The table below contains 18 point defects in crystals that contain nitrogen, together with their change in volume per atom, density of states near the Fermi level and distance to the site's neighbours as calculated in the unnamed code with PBEsol.

\begin{tabular}{lrrrrr}
\hline
crystal & crystal structure & defect & change in volume (\%) & DOS within 0.4 eV of the Fermi level (states/eV per atom) & mean distance to neighbours (Å) \\
\hline
WN & WC type & 5.56\% La & 4.593 & 0.406 & 2.40 \\
TaNbN2 & P-6 & P-doped, cell of 36 atoms & 2.961 & 0.149 & 2.32 \\
MoN & P6\_3/mmc & 6.25\% Lu & 1.479 & 0.402 & 2.26 \\
TaCr3CN3 & P3m1 & Si-doped, cell of 32 atoms & 3.333 & 0.493 & 2.31 \\
NbMoN2 & P-6m2 & V-doped, cell of 36 atoms & -0.753 & 0.396 & 2.14 \\
Hf2Ti2NbN5 & R3m & 16.7\% Zr & 0.165 & 0.370 & 2.24 \\
ZrHfN & Pmn2\_1 & Nb-doped, cell of 24 atoms & -1.179 & 0.449 & 2.20 \\
HfN & rock salt & Pd-doped, cell of 32 atoms & 1.005 & 0.289 & 2.41 \\
WMo7N8 & Pmm2 & 12.5\% P & 5.679 & 0.437 & 2.34 \\
TiN & rock salt & Ni-doped, cell of 32 atoms & -0.234 & 0.453 & 2.12 \\
ZrTi2Cr2N5 & R3m & 20\% C & 1.603 & 0.441 & 2.18 \\
Ti2GaN & P6\_3/mmc & 12.5\% C & 0.674 & 0.418 & 2.08 \\
Zr2NbC2N & P-3m1 & Mo-doped, cell of 24 atoms & -0.727 & 0.271 & 2.24 \\
Zr2Ti3N5 & R-3m & Hf-doped, cell of 40 atoms & -0.151 & 0.369 & 2.22 \\
Ti2AlN & P6\_3/mmc & 12.5\% Si & -0.947 & 0.433 & 2.86 \\
AlGa3AsN3 & P3m1 & 16.7\% C & 0.481 & 0.128 & 1.99 \\
TiTa2Nb2N5 & C2/m & 10\% O & 0.638 & 0.361 & 2.32 \\
TaNb4N5 & P-6m2 & 20\% C & 1.037 & 0.313 & 2.22 \\
\hline
\end{tabular}

There is no clear tendency linking the distance to the site's neighbours to the density of states near the Fermi level here.